# Computed outward shift of the neighbours and maximum shift of a host atom of indium vacancies

Here we have 7 indium vacancies, and the table gives their outward shift of the neighbours and maximum shift of a host atom as we calculate them with PET-MAD-S 1.6+D3(BJ) in UPET.

| crystal | crystal structure | defect | mean outward shift of neighbours (Å) | max. shift of a host atom (Å) |
|---|---|---|---|---|
| AlInCu2Se4 | I-4 | In vacancy, cell of 31 atoms | −0.205 | 0.2 |
| In4As3P | Amm2 | In vacancy (next to 4 As), cell of 31 atoms | −0.304 | 0.3 |
| InSe | R3m | In vacancy (site 2 of 2), cell of 27 atoms | −0.783 | 1.3 |
| In2TeSe | P3m1 | In vacancy (site 3 of 4), cell of 31 atoms | −0.590 | 1.2 |
| GaIn3Se4 | P3m1 | In vacancy (site 1 of 3), cell of 31 atoms | −0.794 | 1.3 |
| In2SeS | R3m | In vacancy (next to 1 In and 3 Se), cell of 27 atoms | −0.798 | 1.3 |
| Ga2In4As3P3 | Cm | In vacancy (site 1 of 4), cell of 23 atoms | −0.181 | 0.4 |

The table shows a clear tendency. Crystals whose maximum shift of a host atom is larger mostly have an outward shift of the neighbours that is smaller. Not every pair follows it. The In vacancy in Ga2In4As3P3 has a maximum shift of a host atom of 0.4 Å and the In vacancy in AlInCu2Se4 one of 0.2 Å, but the outward shift of the neighbours of the In vacancy in Ga2In4As3P3 is −0.181 Å, which is larger than the −0.205 Å of the In vacancy in AlInCu2Se4. The outward shift of the neighbours runs from −0.798 Å for the In vacancy in In2SeS up to −0.181 Å for the In vacancy in Ga2In4As3P3.